The table below gives calculated minimum direct gaps for 12 crystals of four elements, obtained with HSE03 as implemented in VASP 6.6.1. All structures were relaxed with r2SCAN+rVV10 in an earlier step, and were not relaxed again for these calculations. The mean atomic mass is not a calculated result. It follows directly from the chemical formula.

```
crystal     structure  minimum direct gap (eV)  mean atomic mass (u)
InGeSbTe4         R3m                    0.895                   117
Ge2BiSbTe5       P3m1                    0.722                   124
Mo2TeSe2S        P3m1                    0.878                    85
GeSnTeSe       Pmc2_1                    0.911                    99
ScGe2SbTe5       P3m1                    0.589                   106
GeBiSb3S7        P3m1                    0.776                    73
ScGe2BiS5         R3m                    0.531                    62
GaB2PN2          Amm2                    1.516                    25
GeBiSb3Te7       P3m1                    0.616                   128
ScGe2BiTe5        R3m                    0.657                   115
InGe2SbTe5       P3m1                    0.827                   113
ScGe2BiSe5        R3m                    0.480                    88
```

GaB2PN2 has the largest minimum direct gap of all entries, at 1.516 eV. At the other end is ScGe2BiSe5, with 0.480 eV. The minimum direct gap of a crystal here gives little indication of its mean atomic mass.